Fermi velocity, band gap and volume per atom for a set of crystals with the zinc-blende structure

The table lists 10 crystals with the zinc-blende structure. For each one it gives the Fermi velocity, band gap and volume per atom. All values were calculated with LDA in VASP.

```
crystal  mean Fermi velocity (×10⁵ m/s)  band gap (eV)  volume per atom (Å³)
NbN                                 3.8          0.000                  13.0
ZrN                                 6.6          0.000                  14.7
CuO                                 2.9          0.000                  10.7
CoGe                                5.3          0.000                  17.0
VN                                  2.5          0.000                  10.3
LuSe                                6.0          0.000                  28.4
GaSi                                7.8          0.000                  21.2
NiO                                 3.0          0.000                  10.2
HfN                                 7.5          0.000                  14.1
BiSb                                5.8          0.000                  42.5
```

There is a clear trend. A larger volume per atom tends to come with a higher Fermi velocity. A few crystals may break it. The tendency does not hold for BiSb and HfN. With 42.5 Å³ against 14.1 Å³, BiSb has the larger volume per atom, but with 5.8 ×10⁵ m/s against 7.5 ×10⁵ m/s, its Fermi velocity is lower. The volume per atom ranges from 10.2 Å³ for NiO up to 42.5 Å³ for BiSb.

LDA tends to give band gaps that are smaller than the measured values.